**A look at crystals of space group C2/m through their net spin moments per atom**

For 9 crystals of space group C2/m, we calculated the net spin moments per atom with SCAN, using VASP 6.6.1. The results are collected in the table that follows. These calculations start from structures that had already been relaxed, using PBE rather than the method applied here. Only the mean atomic mass does not come from the calculations, since it is determined by the formula.

\begin{tabular}{lrr}
\hline
crystal & mean atomic mass (u) & net moment per atom (μB) \\
\hline
CrPdO2 & 47.6 & 0.000 \\
VCrSe2 & 65.2 & 0.000 \\
HfTi2NbO8 & 41.3 & 0.083 \\
Ti3WO8 & 38.0 & 0.156 \\
FeCo2S4 & 43.1 & 0.286 \\
FeCo2Te4 & 97.7 & 0.368 \\
FeCo2Se4 & 69.9 & 0.499 \\
Sr3CdFe2O6 & 48.6 & 0.629 \\
V2Mn2O7 & 29.4 & 0.909 \\
\hline
\end{tabular}

Going down a group of the periodic table for one element, as in FeCo2S4 0.286 μB, FeCo2Se4 0.499 μB, FeCo2Te4 0.368 μB, the net spin moment per atom changes without a uniform trend. Among these crystals, no consistent link between the net spin moment per atom and the mean atomic mass stands out.